Exercise: minimum direct gaps across crystals of space group P-4m2

Using SIESTA 5.4.2 with BLYP, minimum direct gaps were computed for 6 crystals of space group P-4m2, and these values make up the table below. All geometries come from an earlier relaxation with PBEsol. Only the mean atomic mass was obtained without calculation, simply from the formula.

<table>
<tr><th>crystal</th><th>minimum direct gap (eV)</th><th>mean atomic mass (u)</th></tr>
<tr><td>GaAlP2</td><td>1.88</td><td>39.7</td></tr>
<tr><td>TaAlO4</td><td>3.02</td><td>45.3</td></tr>
<tr><td>ScTaO4</td><td>2.89</td><td>48.3</td></tr>
<tr><td>Zr3HfO8</td><td>4.13</td><td>48.3</td></tr>
<tr><td>HfTiO4</td><td>2.46</td><td>48.4</td></tr>
<tr><td>LaTaO4</td><td>2.52</td><td>64.0</td></tr>
</table>

For this set, knowing mean atomic mass tells us little about minimum direct gap. Similar mean atomic mass does not guarantee similar minimum direct gap, as Zr3HfO8 (48.3 u, 4.13 eV) and HfTiO4 (48.4 u, 2.46 eV) show. At the top of the range stands Zr3HfO8, with a minimum direct gap of 4.13 eV. At the bottom stands GaAlP2, with 1.88 eV.